Here you will find 9 point defects in crystals that contain gallium, each with its maximum atomic spin moment and gap between filled and empty levels as calculated in VASP at the mBJ level. All calculations start from structures that had already been relaxed with r2SCAN.

```
crystal     crystal structure                                               defect  max. spin moment of an atom (μB)  gap between filled and empty levels (eV)
Al5GaN6                  P31m                           Si-doped, cell of 36 atoms                              0.25                                       0.0
Al2Ga2InN5                R3m  N vacancy (next to 3 Ga and 1 In), cell of 29 atoms                              0.10                                       0.0
GaInAs2                   R3m                  As-on-In antisite, cell of 28 atoms                              0.00                                       0.2
AlGaO3                    R32                                              16.7% F                              0.52                                       0.6
AgGaS2                  I-42d                                             12.5% Pt                              0.58                                       0.8
GaCuW2O8                   P2                                              12.5% N                              0.78                                       2.1
Sc2GaInO6                  R3                         In vacancy, cell of 39 atoms                              0.71                                       2.6
Al2Ga2SiO8                 Cm                                              12.5% N                              0.60                                       3.4
LiGaO2                   R-3m                            N-doped, cell of 28 atoms                              0.58                                       3.4
```

Looking at the maximum atomic spin moment, the As-on-In antisite in GaInAs2 is at the low end of the table with 0.00 μB and GaCuW2O8 with 12.5% N at the high end with 0.78 μB. Crystals with a larger gap between filled and empty levels mostly have a larger maximum atomic spin moment as well. N-doped LiGaO2 does not fit this tendency. Its gap between filled and empty levels is larger than that of GaCuW2O8 with 12.5% N (3.4 eV against 2.1 eV), yet its maximum atomic spin moment is smaller (0.58 μB against 0.78 μB). For the 5 crystals that contain oxygen, the mean maximum atomic spin moment is 0.64 μB, while the other crystals average 0.23 μB.